For a first look at crystals that contain gallium, the table shows the Debye temperature and formation energy of 9 of them, as calculated with MACE-MPA-0+D3(BJ) in MACE 0.3.16.

| crystal | elastic Debye temperature (K) | formation energy (eV/atom) |
|---|---|---|
| LaSc2GaO6 (R3) | 509 | −3.2949 |
| Y2GaInO6 (P-6m2) | 469 | −2.8606 |
| ScGa2InO6 (Cm) | 309 | −2.3394 |
| Al5Ga3In2N10 (Pm) | 726 | −0.6597 |
| Al3Ga5In2N10 (Pm) | 659 | −0.4261 |
| Al4Ga2SbAs3P2 (P1) | 355 | −0.3776 |
| Ga5InAs5P (Cm) | 293 | −0.2947 |
| Al2Ga2SbAs3 (Cmm2) | 297 | −0.2847 |
| AlGaIn2Sb3As (Pm) | 214 | −0.0983 |

There is a tendency here: a higher Debye temperature usually goes along with a lower formation energy. Al5Ga3In2N10 and LaSc2GaO6 go against this. With 726 K, Al5Ga3In2N10 has the higher Debye temperature (for LaSc2GaO6 it is 509 K), but the formation energy of Al5Ga3In2N10, −0.6597 eV/atom, is higher than that of LaSc2GaO6, −3.2949 eV/atom.